## A table of density of states near the Fermi level and work function for films that contain vanadium

For 12 films that contain vanadium, the following table gives the density of states near the Fermi level and work function as calculated with PBEsol in GPAW.

```json
[
  {"crystal": "VPt4Si2Ge(001)", "crystal structure": "–", "film": "7 Å, V at the surface", "DOS within 0.2 eV of the Fermi level (states/eV per atom)": 0.601, "work function (eV)": 4.655},
  {"crystal": "TiVSi2(100)", "crystal structure": "Immm", "film": "6.8 Å", "DOS within 0.2 eV of the Fermi level (states/eV per atom)": 0.801, "work function (eV)": 4.073},
  {"crystal": "VNi2(001)", "crystal structure": "Immm", "film": "15.0 Å", "DOS within 0.2 eV of the Fermi level (states/eV per atom)": 1.101, "work function (eV)": 5.002},
  {"crystal": "VWSi2Ge2(110)", "crystal structure": "P4/mmm", "film": "9.1 Å", "DOS within 0.2 eV of the Fermi level (states/eV per atom)": 0.821, "work function (eV)": 4.314},
  {"crystal": "Ta3V13Pt2(101)", "crystal structure": "–", "film": "11 Å, Ta at the surface", "DOS within 0.2 eV of the Fermi level (states/eV per atom)": 1.009, "work function (eV)": 3.864},
  {"crystal": "Ta2V(110)", "crystal structure": "I4/mmm", "film": "4.5 Å", "DOS within 0.2 eV of the Fermi level (states/eV per atom)": 1.570, "work function (eV)": 4.652},
  {"crystal": "V2SbTeS(010)", "crystal structure": "P2_1/m", "film": "8.3 Å", "DOS within 0.2 eV of the Fermi level (states/eV per atom)": 0.947, "work function (eV)": 4.500},
  {"crystal": "HfVSi(100)", "crystal structure": "P4/nmm", "film": "5.4 Å", "DOS within 0.2 eV of the Fermi level (states/eV per atom)": 1.026, "work function (eV)": 4.185},
  {"crystal": "VSi2(0001)", "crystal structure": "P6_222", "film": "16.9 Å", "DOS within 0.2 eV of the Fermi level (states/eV per atom)": 0.780, "work function (eV)": 4.201},
  {"crystal": "NbVSe4(001)", "crystal structure": "P2_1/c", "film": "11.5 Å", "DOS within 0.2 eV of the Fermi level (states/eV per atom)": 0.582, "work function (eV)": 5.024},
  {"crystal": "Ti2VC3(001)", "crystal structure": "Immm", "film": "18.0 Å", "DOS within 0.2 eV of the Fermi level (states/eV per atom)": 0.351, "work function (eV)": 3.617},
  {"crystal": "Ti3Ta2VC3(11-20)", "crystal structure": "–", "film": "9 Å, V at the surface", "DOS within 0.2 eV of the Fermi level (states/eV per atom)": 0.829, "work function (eV)": 3.474}
]
```

Looking down the work function column, the largest value belongs to NbVSe4(001) (5.024 eV) and the smallest to Ti3Ta2VC3(11-20) (3.474 eV). Sorting by work function leaves the density of states near the Fermi level scattered without a clear pattern.